Mean nearest-neighbour distance and formation energy across crystals of space group Pm that contain silicon

The table below collects the mean nearest-neighbour distance and formation energy for 16 crystals of space group Pm that contain silicon, computed with PBEsol in VASP 6.6.1. Keep in mind that the mean atomic mass is not an output of the calculations, because the formula fixes it.

```
crystal        mean nearest-neighbour distance (Å)  mean atomic mass (u)  formation energy (eV/atom)
SiSnPbC                                      2.356                 91.50                      0.8844
Si5Ge3SnC3                                   2.058                 42.75                      0.2658
Si3GeSn2Sb8                                  2.650                 97.74                      0.2495
Si3Ge3P8                                     2.268                 39.28                      0.1286
V2Co3PtSi2                                   2.347                 66.24                     -0.3840
Ti2Mo2Si3Ge                                  2.564                 55.56                     -0.4065
CoNi2Si2Ge                                   2.329                 50.85                     -0.4592
Zr2Ni4PdIrSi8                                2.364                 58.78                     -0.5919
VPt7Si5Ge3                                   2.446                110.93                     -0.6045
CoNi6IrSi8                                   2.278                 51.75                     -0.6189
TiV3Co2Pd2Si4                                2.346                 53.64                     -0.6734
Pt4RuMoSi6                                   2.428                 95.49                     -0.6852
CoPtIr2Si4                                   2.354                 93.85                     -0.7223
Hf3TiAlSi3                                   2.549                 86.82                     -0.7524
PtIrSi2                                      2.405                110.87                     -0.7925
ZnAl6SiN8                                    1.848                 22.96                     -1.3346
```

There is no obvious connection in this table between the formation energy of a crystal and its mean atomic mass.